Results for crystals of four elements: maximum zone-centre phonon frequency without LO shift, minimum optical phonon frequency and formation energy

This table holds calculated maximum zone-centre phonon frequency without LO shift, minimum optical phonon frequency and formation energy for 7 crystals of four elements. The calculations were done in Quantum ESPRESSO at the PBEsol level.

| crystal | max. phonon at Γ, no LO shift (cm⁻¹) | min. optical phonon at Γ (cm⁻¹) | formation energy (eV/atom) |
|---|---|---|---|
| HfNiRuSi2 (I-4m2) | 544 | 116.6 | −0.77 |
| KLaBrN (R3m) | 370 | 71.1 | −1.42 |
| NaSrIn3P4 (P-43m) | 362 | 61.5 | −0.26 |
| GaInCu2O4 (R-3m) | 731 | 42.9 | −1.24 |
| CdHg3TeS3 (P3m1) | 274 | 15.1 | −0.24 |
| BaSrZr2O6 (I-42m) | 786 | −54.4 | −3.39 |
| Sr2TiPbO6 (I4/m) | 733 | −77.5 | −2.51 |

In most cases, the crystals with a higher formation energy are those with a lower maximum zone-centre phonon frequency without LO shift. One exception is HfNiRuSi2. Its formation energy is higher than that of KLaBrN (−0.77 eV/atom against −1.42 eV/atom), and still its maximum zone-centre phonon frequency without LO shift, at 544 cm⁻¹, is higher than that of KLaBrN, at 370 cm⁻¹. The table lists the phonon frequencies. A value below zero should be understood as an imaginary frequency, which shows that this form of the structure is not stable.